## The formation energy and volume per atom of crystals that contain aluminium

This table brings together 9 crystals that contain aluminium and reports their formation energy and volume per atom, which we compute with vdW-DF-C09 in SIESTA 5.4.2. The calculations say nothing about whether each of these crystals can be made, and some remain purely on paper.

```
crystal        structure  formation energy (eV/atom)  volume per atom (Å³)
AlInSbAs             R3m                       -0.15                  29.1
BaZrAl4Si4          P2/m                       -0.24                  20.8
La2Al4Ag3Pd3        Amm2                       -0.59                  19.0
Al3Ga3P2N4            Cm                       -0.81                  13.7
Al2In3N5              Cm                       -0.74                  13.5
Al4Ni3Os           Im-3m                       -0.57                  12.4
TiAlNi6             Pmm2                       -0.44                  11.2
Ca3LaTaAl3O12       Amm2                       -3.41                  11.1
Sc3TiAl2O9        P4/mmm                       -3.16                  10.1
```

The table shows a tendency for the volume per atom to increase along with the formation energy. TiAlNi6 and Al3Ga3P2N4 run against this trend: TiAlNi6 has the higher formation energy (-0.44 eV/atom against -0.81 eV/atom), yet its volume per atom is smaller, 11.2 Å³ against 13.7 Å³. The formation energy ranges from -3.41 eV/atom for Ca3LaTaAl3O12 to -0.15 eV/atom for AlInSbAs.